## Calculated density of states near the Fermi level and work function: films that contain silver

What the table holds is the density of states near the Fermi level and work function of 12 films that contain silver, and every value comes from an r2SCAN calculation run in GPAW. Before any of these calculations, the crystal structures had been relaxed with PBE, which is another method.

```
crystal             crystal structure                     film  DOS within 0.2 eV of the Fermi level (states/eV per atom)  work function (eV)
Na3Y3InCd2Ag3(110)                  –   8 Å, Cd at the surface                                                      0.719                3.23
TiAg(0001)                          –   9 Å, Ag at the surface                                                      0.957                3.79
LiAg2(110)                          –   7 Å, Ag at the surface                                                      0.321                3.97
ScAg2(001)                          –  14 Å, Ag at the surface                                                      0.688                4.43
CuAg2Sn(010)                   P2_1/m                    4.6 Å                                                      0.431                4.40
Ag2Au(0001)                 CdI2 type                   21.7 Å                                                      0.283                4.54
Al2CuAg2(001)                       –   9 Å, Ag at the surface                                                      0.286                4.20
CdAg2(110)                       Immm                    9.8 Å                                                      0.334                4.42
Cu2Ag(0001)                         –   7 Å, Cu at the surface                                                      0.342                4.51
Sc3Ag4Au2(001)                      –  14 Å, Au at the surface                                                      0.686                4.83
NaYInAg(110)                     P4mm                   10.3 Å                                                      0.560                3.19
NiAgRu2(101)                        –   8 Å, Ag at the surface                                                      1.270                4.51
```

Knowing the density of states near the Fermi level of one of these crystals wouldn't let us guess its work function with any confidence. Of all the crystals here, Sc3Ag4Au2(001) gives the largest work function, 4.83 eV, and NaYInAg(110) the smallest work function, 3.19 eV.